**Table of density of states near the Fermi level, change in volume per atom and substitution energy for manganese-doped crystals**

The following values of density of states near the Fermi level, change in volume per atom and substitution energy for 11 manganese-doped crystals are calculated, not measured. The calculations used PBEsol as implemented in the unnamed code.

| crystal | crystal structure | defect | DOS within 0.4 eV of the Fermi level (states/eV per atom) | change in volume (%) | substitution energy (eV) |
|---|---|---|---|---|---|
| W4Mo | Fmmm | Mn-doped, cell of 35 atoms | 0.6 | -0.68 | 0.629 |
| Ti2O3 | R-3c | Mn-doped, cell of 40 atoms | 0.5 | 0.10 | 2.895 |
| MoN | P6_3/mmc | Mn-doped, −0.8% biaxial strain in the (0001) plane, cell of 32 atoms | 0.4 | -0.38 | 0.726 |
| V3Co | Pm-3n | Mn-doped, cell of 32 atoms | 1.1 | -0.62 | 0.149 |
| Nb4WMo3 | P4/mmm | Mn-doped, cell of 32 atoms | 0.7 | -0.81 | 0.219 |
| CrP | Pnma | Mn-doped, cell of 32 atoms | 0.9 | -0.31 | -0.078 |
| V2AuPdS4 | P-3m1 | Mn-doped, cell of 32 atoms | 0.4 | -0.78 | 1.315 |
| Ti | P6/mmm | Mn-doped, cell of 36 atoms | 1.2 | -0.70 | 0.116 |
| Cr23C6 | Fm-3m | Mn-doped, cell of 29 atoms | 0.9 | -0.33 | -0.092 |
| Fe3C | Pnma | Mn-doped, cell of 32 atoms | 1.0 | -0.27 | -0.063 |
| TiVGe4 | F222 | Mn-doped, cell of 36 atoms | 0.5 | 0.02 | 1.067 |

There is a broad tendency for the substitution energy to fall as the density of states near the Fermi level rises, with some exceptions. The tendency does not hold for Mn-doped Ti and Mn-doped Cr23C6. Although Mn-doped Ti has a higher density of states near the Fermi level (1.2 states/eV per atom, against 0.9 states/eV per atom for Mn-doped Cr23C6), its substitution energy of 0.116 eV is higher than the -0.092 eV of Mn-doped Cr23C6. Averaged over the 3 crystals that contain titanium, the substitution energy is 1.359 eV, compared with 0.351 eV for the others. Defect energies are given for neutral defects, with atoms exchanged with the pure elements.